# Table of mean nearest-neighbour distance and surface energy for films with (010) faces

For each of 15 films with (010) faces, the table gives the mean nearest-neighbour distance and surface energy as calculated with SevenNet-l3i5 in SevenNet.

<table>
<tr><th>crystal</th><th>crystal structure</th><th>film</th><th>mean nearest-neighbour distance (Å)</th><th>surface energy (J/m²)</th></tr>
<tr><td>Cd3Te2Se(010)</td><td>Imm2</td><td>20.2 Å</td><td>2.743</td><td>0.19</td></tr>
<tr><td>HfTiO4(010)</td><td>Pc</td><td>14.2 Å</td><td>1.918</td><td>0.89</td></tr>
<tr><td>PdPtSiGe(010)</td><td>Pmc2_1</td><td>12.3 Å</td><td>2.403</td><td>1.51</td></tr>
<tr><td>Hf2In2O7(010)</td><td>C2/m</td><td>9.0 Å</td><td>1.999</td><td>0.82</td></tr>
<tr><td>ZnAl2Ga2Pt(010)</td><td>R3m</td><td>8.4 Å</td><td>2.535</td><td>0.89</td></tr>
<tr><td>YCN(010)</td><td>C2/m</td><td>3.7 Å</td><td>1.616</td><td>0.68</td></tr>
<tr><td>YNi(010)</td><td>Pnma</td><td>10.3 Å</td><td>2.616</td><td>0.95</td></tr>
<tr><td>TiAl2(010)</td><td>Cmmm</td><td>12.0 Å</td><td>2.729</td><td>1.45</td></tr>
<tr><td>La3LuO6(010)</td><td>Cm</td><td>7.7 Å</td><td>2.237</td><td>0.79</td></tr>
<tr><td>Cu2PdPt(010)</td><td>C2/m</td><td>5.5 Å</td><td>2.568</td><td>1.66</td></tr>
<tr><td>ScNbSi4(010)</td><td>Amm2</td><td>7.3 Å</td><td>2.529</td><td>1.74</td></tr>
<tr><td>CuAgO2(010)</td><td>C2/m</td><td>7.1 Å</td><td>1.937</td><td>1.35</td></tr>
<tr><td>Al5GaSb6(010)</td><td>Cm</td><td>13.2 Å</td><td>2.670</td><td>0.48</td></tr>
<tr><td>Pt2Si(010)</td><td>Pnma</td><td>3.6 Å</td><td>2.385</td><td>1.22</td></tr>
<tr><td>AlRu3(010)</td><td>Immm</td><td>6.5 Å</td><td>2.557</td><td>2.45</td></tr>
</table>

The data show no systematic dependence of surface energy on mean nearest-neighbour distance. The mean nearest-neighbour distance of Cd3Te2Se(010), 2.743 Å, is close to that of TiAl2(010), 2.729 Å. Their surface energy differs markedly, 0.19 J/m² against 1.45 J/m².